Here we look at 8 point defects in crystals that contain zinc. For each one, the table gives the maximum shift of a host atom and outward shift of the neighbours, calculated with Stillinger-Weber using LAMMPS.

| crystal | crystal structure | defect | max. shift of a host atom (Å) | mean outward shift of neighbours (Å) |
|---|---|---|---|---|
| Zn3Cd2SeS4 | R3m | Zn-on-Cd antisite (site 2 of 2), cell of 30 atoms | 0.13 | −0.12 |
| Zn3TeSeS | P3m1 | Zn vacancy (next to 1 S and 3 Se), cell of 35 atoms | 0.11 | 0.07 |
| Zn3Te2S | P3m1 | Te vacancy (site 3 of 4), cell of 35 atoms | 0.14 | −0.09 |
| HgZnTe2 | P6_3mc | Hg-on-Zn antisite, cell of 32 atoms | 0.12 | 0.11 |
| Zn2CdS3 | R3 | Cd vacancy (site 2 of 2), cell of 23 atoms | 0.07 | −0.04 |
| ZnCd3HgSe5 | Cm | Zn vacancy, cell of 39 atoms | 0.43 | −0.40 |
| ZnCdSe2 | R3m | Cd vacancy, cell of 27 atoms | 0.45 | −0.28 |
| Zn2TeS | P3m1 | Te vacancy (site 3 of 3), cell of 35 atoms | 0.16 | −0.11 |

Crystals with a larger outward shift of the neighbours mostly have a smaller maximum shift of a host atom. The trend is not followed by the Hg-on-Zn antisite in HgZnTe2 and the Cd vacancy in Zn2CdS3. The outward shift of the neighbours of the Hg-on-Zn antisite in HgZnTe2 is larger (0.11 Å, against −0.04 Å for the Cd vacancy in Zn2CdS3), while the maximum shift of a host atom of the Hg-on-Zn antisite in HgZnTe2, at 0.12 Å, is larger than the 0.07 Å of the Cd vacancy in Zn2CdS3. We can split the table into two groups: 5 crystals that contain sulfur, with a mean maximum shift of a host atom of 0.12 Å, and the rest, with a mean of 0.33 Å.